For 14 crystals that contain gallium, we worked out the volume per atom, minimum optical phonon frequency, elastic constant C11 and bulk modulus. The method was PET-MAD-S 1.6+D3(BJ), and the program was UPET 0.3.1. The table shows the values.

```
crystal	structure	volume per atom (Å³)	min. optical phonon at Γ (cm⁻¹)	C11 (GPa)	bulk modulus (GPa)
Ga3In3WO12	R3	11.22	82.4	218	166.77
AlGa4P5	R3m	19.99	56.4	158	81.72
GaAlAs2	P3m1	22.54	69.2	129	69.84
Al3Ga4As7	R3m	22.49	36.0	130	67.94
Ga5SbAs2P2	R3m	22.52	41.0	126	66.94
GaIn2As2P	P-4m2	25.18	42.4	112	63.40
Ga3In2As4P	R3m	24.15	37.5	114	63.16
Al4GaSb5	R3m	28.96	33.5	93	52.25
AlGa3TlSb5	R3m	30.15	23.3	84	47.90
AlGa2InSe4	P3m1	25.54	13.1	91	34.00
Ga3InSe3S	P3m1	24.71	20.2	93	33.55
KGaTeS	R3m	33.75	71.3	48	28.20
GaAsS4	I-4	23.40	99.9	44	26.31
AlGaTe2	P3m1	30.63	12.4	75	24.46
```

In most cases, a higher bulk modulus goes with a higher elastic constant C11. There may be exceptions. AlGa3TlSb5 does not fit the trend when compared with Ga3InSe3S. It has the higher bulk modulus of the two (47.90 GPa and 33.55 GPa). However, its elastic constant C11 is lower (84 GPa and 93 GPa).

The highest bulk modulus belongs to Ga3In3WO12, with 166.77 GPa. The lowest bulk modulus belongs to AlGaTe2, with 24.46 GPa. Taking only the 3 crystals that contain sulfur, the mean bulk modulus is 29.35 GPa. Taking all the others, it is 67.13 GPa.